With PET-OMat-S in UPET, the shear modulus and longitudinal speed of sound were calculated for 16 crystals that contain hafnium. The results are listed in the table.

| crystal | shear modulus (GPa) | longitudinal speed of sound (km/s) |
|---|---|---|
| HfTiPb2N4 (Pmc2_1) | 33.2 | 3.799 |
| HfWMo2N4 (P2/m) | 191.9 | 6.901 |
| HfTi7Si7Ge (Pm) | 88.9 | 7.046 |
| HfNbSiC (R3m) | 45.3 | 5.131 |
| ZrHfGe2O8 (P422) | 76.4 | 6.707 |
| Hf6Ga2Re (P-62m) | 39.5 | 3.606 |
| HfNb2VN4 (P2/m) | 120.5 | 6.861 |
| Hf2CoPd (Heusler) | 27.3 | 3.841 |
| HfCoF6 (Fm-3m) | 32.0 | 5.301 |
| HfW2MoN4 (Pm) | 177.4 | 6.476 |
| ZrHf2TiN4 (P2/m) | 138.2 | 6.516 |
| ZrHf5CN5 (Cm) | 146.1 | 5.969 |
| HfAlC2 (P-6m2) | 66.4 | 5.976 |
| HfNiN2 (I4_1/amd) | 64.1 | 4.872 |
| HfV3C4 (C2/m) | 163.3 | 7.731 |
| HfNb2O6 (P4_2/mnm) | 96.0 | 7.067 |

At the top of the range in longitudinal speed of sound stands HfV3C4, with 7.731 km/s. At the bottom stands Hf6Ga2Re, with 3.606 km/s. When the crystals are compared, a higher shear modulus is usually matched by a higher longitudinal speed of sound. Against this tendency, the longitudinal speed of sound of HfW2MoN4 (6.476 km/s) is lower than that of HfTi7Si7Ge (7.046 km/s), although HfW2MoN4 has a higher shear modulus (177.4 GPa against 88.9 GPa). The same kind of deviation is also seen when ZrHf5CN5 is compared with ZrHfGe2O8. A higher shear modulus is computed for ZrHf5CN5 (146.1 GPa against 76.4 GPa). Even so, a lower longitudinal speed of sound is computed for ZrHf5CN5 (5.969 km/s) than for ZrHfGe2O8 (6.707 km/s). It cannot be concluded from calculations of this kind that every crystal listed can be made. Some of them exist only on paper.